The table below lists the density and mean nearest-neighbour distance of 11 crystals of two elements, calculated with PBE in GPAW.

```
crystal   structure  density (g/cm³)  mean nearest-neighbour distance (Å)
CdF2         rutile             5.22                               2.2531
FeW3          Fm-3m            16.73                               2.6954
Si7C5          P3m1             3.02                               1.8940
GeAs         P4/mmm             6.09                               2.7010
InAs           Immm             6.66                               2.8694
Hf2S       P6_3/mmc            11.01                               2.6334
InAu      rock salt            10.92                               2.8730
Al2W           Cmmm             8.59                               2.6637
Mg3Ag          Immm             3.69                               2.8612
ZnPd      CsCl type             9.89                               2.6560
YAl3     Cu3Au type             3.64                               3.0132
```

Among these crystals, the density is highest for FeW3 (16.73 g/cm³) and lowest for Si7C5 (3.02 g/cm³). The density does not appear to follow the mean nearest-neighbour distance in any consistent way across this set of crystals. With values of 2.8730 Å and 2.8612 Å, InAu and Mg3Ag are nearly alike in mean nearest-neighbour distance, whereas their density of 10.92 g/cm³ and 3.69 g/cm³ sets them clearly apart.